Films with (101) faces: ionisation energy, minimum direct gap and electron affinity

Calculated with LDA in VASP, the ionisation energy, minimum direct gap and electron affinity of 6 films with (101) faces are listed here. Structures come from an earlier relaxation with PBEsol.

| crystal | crystal structure | film | ionisation energy (eV) | minimum direct gap (eV) | electron affinity (eV) |
|---|---|---|---|---|---|
| TiO2(101) | P4_2/mnm | 7.4 Å | 6.81 | 1.8 | 4.96 |
| SrCu2S2(101) | I4/mmm | 10.7 Å | 4.72 | 0.6 | 4.09 |
| GaTlTe2(101) | I4/mcm | 7.9 Å | 4.95 | 1.1 | 4.17 |
| ZrO2(101) | P4_2/nmc | 11.8 Å | 7.13 | 3.7 | 3.56 |
| Bi2SeO2(101) | I4/mmm | 3.7 Å | 5.38 | 1.9 | 3.71 |
| TeO2(101) | P4_12_12 | 12.2 Å | 6.38 | 2.6 | 3.83 |

Broadly, minimum direct gap rises with ionisation energy. TiO2(101) and Bi2SeO2(101) go against this tendency. The ionisation energy of TiO2(101) is 6.81 eV and that of Bi2SeO2(101) is 5.38 eV, but the minimum direct gap of TiO2(101), 1.8 eV, is smaller than that of Bi2SeO2(101), 1.9 eV. The largest minimum direct gap is that of ZrO2(101), at 3.7 eV, and the smallest is that of SrCu2S2(101), at 0.6 eV.